Films that contain boron and their work function and density of states near the Fermi level

This table gives work function and density of states near the Fermi level for 10 films that contain boron. The values are not measured. They were calculated with RPBE, using GPAW. The structures used here are not relaxed with the same method. They were relaxed earlier with PBEsol.

```
crystal        crystal structure                     film  work function (eV)  DOS within 0.2 eV of the Fermi level (states/eV per atom)
CoB(001)                    Pnma                    5.8 Å                4.68                                                      0.820
FeCoB2(010)                    –   8 Å, Fe at the surface                4.29                                                      0.761
Co3B2P(010)                    –   11 Å, P at the surface                4.97                                                      0.748
AlCo3B2(010)                   –  11 Å, Al at the surface                2.97                                                      0.639
Ta3Mo2B5(001)                  –   8 Å, Mo at the surface                3.93                                                      0.525
LiB2C4(010)                 Amm2                    7.9 Å                5.76                                                      0.450
MnCoB4(110)                 Pmm2                    9.4 Å                5.02                                                      0.381
InB2P3(10-10)                  –   8 Å, In at the surface                4.09                                                      0.360
GaB2P3(10-10)                  –   8 Å, Ga at the surface                4.27                                                      0.338
AlB2(11-20)               P6/mmm                   12.0 Å                4.61                                                      0.163
```

The largest work function in the table belongs to LiB2C4(010) (5.76 eV), and the smallest to AlCo3B2(010) (2.97 eV). Knowing the density of states near the Fermi level of a crystal in this table does not tell us much about its work function.